Computed values: electron affinity, ionisation energy and band gap of films with (10-10) faces

In this example, GPAW 26.7.0 and HSE06@PBE were used to calculate the electron affinity, ionisation energy and band gap for 16 films with (10-10) faces, and the results are collected in the table below. For the geometry, the structures were taken as relaxed earlier with PBEsol.

| crystal | crystal structure | film | electron affinity (eV) | ionisation energy (eV) | band gap (eV) |
|---|---|---|---|---|---|
| LuF3(10-10) | P-3m1 | 6.6 Å | 1.57 | 11.4 | 9.823 |
| K2GeF6(10-10) | P-3m1 | 19.5 Å | 0.88 | 9.2 | 8.342 |
| AgCl(10-10) | wurtzite | 14.5 Å | 4.73 | 7.5 | 2.752 |
| GaInO3(10-10) | P6_3/mmc | 8.6 Å | 4.69 | 7.4 | 2.686 |
| ZnO(10-10) | wurtzite | 14.0 Å | 4.80 | 7.3 | 2.515 |
| GaInS3(10-10) | R32 | 3.7 Å | 4.12 | 7.1 | 2.963 |
| LiGaS2(10-10) | P-3m1 | 12.2 Å | 4.52 | 6.9 | 2.331 |
| ZnS(10-10) | wurtzite | 6.6 Å | 3.19 | 6.8 | 3.586 |
| MgO(10-10) | P6_3/mmc | 12.1 Å | 1.88 | 6.5 | 4.663 |
| AlP(10-10) | wurtzite | 13.4 Å | 3.67 | 6.2 | 2.493 |
| Al6SbAs5(10-10) | P31m | 12.2 Å | 3.62 | 5.6 | 1.984 |
| MgZnO2(10-10) | R-3m | 5.2 Å | 3.14 | 5.4 | 2.295 |
| AlSb(10-10) | wurtzite | 11.3 Å | 3.57 | 5.1 | 1.576 |
| ZnTe(10-10) | P6_422 | 6.2 Å | 3.56 | 5.1 | 1.547 |
| GeC(10-10) | wurtzite | 8.4 Å, H-capped | 1.33 | 5.0 | 3.643 |
| PbSnS2(10-10) | R-3m | 5.9 Å | 3.81 | 4.8 | 0.980 |

- As a general pattern, the ionisation energy tends to be higher where the band gap is larger. Some crystals may not follow it.
- Exceptions do occur, such as GeC(10-10) compared with LiGaS2(10-10). With 3.643 eV against 2.331 eV, GeC(10-10) has the larger band gap, but its ionisation energy (5.0 eV) is lower than that of LiGaS2(10-10) (6.9 eV).
- The largest band gap belongs to LuF3(10-10), at 9.823 eV. At the other end sits PbSnS2(10-10), whose band gap of 0.980 eV is the smallest in the table.